We ran PET-OMAD-S calculations in UPET 0.3.1 for 15 crystals that contain palladium. The table gives the resulting heat capacity at 300 K, density and mean nearest-neighbour distance for each of them.

```
crystal,isobaric heat capacity at 300 K (J/(K·mol of atoms)),density (g/cm³),mean nearest-neighbour distance (Å)
SrPd (Cmcm),24.85,6.2,2.94
TlPd3 (I4/mmm),24.84,13.5,2.80
Ca2AgPd2 (Immm),24.55,6.3,2.77
HfPdPb (half-Heusler),24.60,12.7,2.76
HfPdSn (half-Heusler),24.25,10.8,2.72
PdIr (P4/mmm),24.47,17.5,2.71
PdPt2Te6 (R-3),24.98,9.7,2.70
VPd2 (Immm),23.86,10.5,2.66
Li2AlPd (F-43m),21.95,4.5,2.61
TiPdGe (half-Heusler),23.47,7.4,2.55
TaPdSi (Pnma),23.07,11.9,2.48
Pd2Si (antifluorite),23.27,8.9,2.45
PdSi (Pnma),23.05,7.7,2.44
CsRb3Pd2C4 (Cm),21.84,4.1,2.17
ZnPdF6 (R-3),21.00,4.8,1.94
```

Crystals with a larger mean nearest-neighbour distance mostly have a higher heat capacity at 300 K as well, though the trend is not strict. Not every crystal fits, though. Ca2AgPd2 has a mean nearest-neighbour distance of 2.77 Å against 2.70 Å for PdPt2Te6, but its heat capacity at 300 K, at 24.55 J/(K·mol of atoms), is lower than the 24.98 J/(K·mol of atoms) of PdPt2Te6.